**Table of electron affinity, minimum direct gap and ionisation energy for single layers**

This table gives the electron affinity, minimum direct gap and ionisation energy of 15 single layers. The values come from PBE calculations run in Quantum ESPRESSO. A prior relaxation with PBE+D3(BJ) provided the structures for these calculations.

```
crystal,electron affinity (eV),minimum direct gap (eV),ionisation energy (eV)
YCl3,3.35,5.0,8.35
MgBr2,2.47,4.9,7.32
CdI2,3.83,2.7,6.27
HfNCl,3.92,2.2,6.16
HfS2,5.10,2.2,6.37
PtS2,4.54,1.9,6.35
WS2,3.75,1.9,5.68
MoS2,4.13,1.8,5.92
HfSeS,4.96,1.7,5.74
WSe2,3.45,1.7,5.08
PtSe2,4.30,1.6,5.64
Bi2TeSe2,4.72,1.3,5.90
Bi2Se3,4.99,1.3,5.94
BiSbTe3,4.24,1.0,5.11
Hf3Te2SeS3,4.73,1.0,4.88
```

A mean minimum direct gap of 1.1 eV holds for the 3 crystals that contain tellurium. The remaining crystals give a mean of 2.4 eV. A higher ionisation energy tends to go with a larger minimum direct gap. The rule does not hold for every pair. Bi2Se3 and WS2 form an exception. The ionisation energy of Bi2Se3 is 5.94 eV, against 5.68 eV for WS2. The minimum direct gap of Bi2Se3 is 1.3 eV, which is smaller than the 1.9 eV of WS2.